Calculations with PBEsol, performed in VASP 6.6.1, provide the density, effective hole mass and band gap of the 7 crystals of four elements shown below.

```
crystal	structure	density (g/cm³)	hole mass (mₑ)	band gap (eV)
Sc3Ge2N3O4	I-4m2	5.08	1.1	1.36
CaHf2PbO6	R3m	8.39	1.6	3.62
Ca3Ta4SnO14	R-3m	6.87	2.5	1.28
Al2GaInSb4	P-42m	4.96	0.1	0.30
Al7SbAs2P4	Cm	3.12	0.3	0.61
Al5B2Sb2As5	R3m	4.27	0.3	0.69
KSc2AgTe4	P2/m	5.47	0.2	0.37
```

There is a general tendency for the effective hole mass to be larger when the band gap is larger. Against this tendency, the effective hole mass of Sc3Ge2N3O4 is smaller than that of Ca3Ta4SnO14, 1.1 mₑ as opposed to 2.5 mₑ, even though Sc3Ge2N3O4 has the larger band gap of the two (1.36 eV as opposed to 1.28 eV). Of the crystals listed, CaHf2PbO6 has the largest band gap, at 3.62 eV, and Al2GaInSb4 has the smallest, at 0.30 eV.